Values: Fermi velocity, density and lattice parameter a of 11 crystals with the zinc-blende structure, obtained from PBE calculations run in SIESTA.

```
crystal,mean Fermi velocity (×10⁵ m/s),density (g/cm³),a (Å)
AgSe,4.50,5.6,6.0488
YO,3.87,4.7,5.2872
NiO,2.30,5.5,4.4837
AgS,4.43,4.9,5.7424
NaS,1.17,1.4,6.3597
NbP,2.87,4.7,5.5887
RhGe,7.92,6.8,5.5508
CuO,2.72,5.6,4.5423
NiN,4.75,6.0,4.3247
CdAs,5.26,5.3,6.1579
GePb,7.64,6.8,6.4909
```

At the extremes of lattice parameter a stand GePb with 6.4909 Å and NiN with 4.3247 Å. Sorting by Fermi velocity gives no clear order in lattice parameter a. For the 3 crystals that contain oxygen, the lattice parameter a averages 4.7711 Å. For the others it averages 5.7830 Å.